### Data brief: volume per atom and density of crystals that contain platinum

Below are volume per atom and density of 18 crystals that contain platinum. None of the values is measured. They were computed in VASP 6.6.1 with PBE. The mean atomic mass column needs no calculation. The formula alone fixes it.

```
crystal             volume per atom (Å³)  density (g/cm³)  mean atomic mass (u)
Al2Pt (P-6m2)                      15.62              8.8                  83.0
Hf4Pt (P6/mmm)                     22.63             13.3                 181.8
TaAu3PtIr2 (P4mm)                  17.93             17.9                 193.1
PtSe2 (I4/mmm)                     20.31              9.6                 117.7
PtMoTe3 (P4mm)                     27.76              8.1                 134.8
PtSe2 (P6/mmm)                     18.64             10.5                 117.7
PtGe (I4/mmm)                      17.67             12.6                 133.9
KPt (rock salt)                    33.73              5.8                 117.1
PtBi (NiAs type)                   23.60             14.2                 202.0
Pt2C3 (R-3c)                       11.58             12.2                  85.2
FePt3 (P-6m2)                      14.87             17.9                 160.3
Ti2PtTe3 (P6mm)                    23.65              7.9                 112.3
TaPtSe4 (F-43m)                    19.41              9.9                 115.3
PtH (NiAs type)                     9.23             17.6                  98.0
PtSe2 (fluorite)                   20.73              9.4                 117.7
Li3Pt3Sb2 (R-3m)                   38.40              4.6                 106.2
PtF2 (cubic Laves)                 11.30             11.4                  77.7
Pt2H (I4/mmm)                      11.79             18.4                 130.4
```

The volume per atom and the density tend to move in opposite directions. Crystals with a larger volume per atom mostly have a lower density. PtBi and Al2Pt form an exception. PtBi has a larger volume per atom (23.60 Å³ against 15.62 Å³). Its density is higher all the same (14.2 g/cm³ against 8.8 g/cm³). PtBi has the larger volume per atom. It is still the denser of the two. Its atoms are heavier on average: 202.0 u against 83.0 u for Al2Pt. Density is mean atomic mass over volume per atom. The heavier atoms therefore account for the difference. Pt2C3 and Pt2H have nearly the same volume per atom: 11.58 Å³ and 11.79 Å³. Their densities differ clearly: 12.2 g/cm³ and 18.4 g/cm³. No crystal here exceeds Li3Pt3Sb2 in volume per atom, at 38.40 Å³. None falls below PtH, at 9.23 Å³.